Calculation setup: vdW-DF-cx, code SIESTA. The table gives band gap and lattice parameter a for 12 crystals of space group Pmn2_1.

```
crystal  band gap (eV)  a (Å)
TiWO4             0.00   2.85
OsSnS             0.50   3.08
HfTiN             0.00   3.13
GeSnO4            0.34   3.13
OsSnSe            0.59   3.15
ZrTiN             0.00   3.15
NiPtSi2           0.00   3.51
ZrTiSi2           0.00   3.71
ZrTaSi2           0.00   3.77
Zn2SeS            1.63   3.93
Sn2TeSe           0.28   4.35
Pb2TeSe           0.50   4.49
```

Of all entries, Pb2TeSe has the largest lattice parameter a, at 4.49 Å. TiWO4 has the smallest, at 2.85 Å. In this set, band gap does not follow lattice parameter a in any clear way. For the 4 entries that contain selenium, the average lattice parameter a comes to 3.98 Å, and for the remainder to 3.29 Å.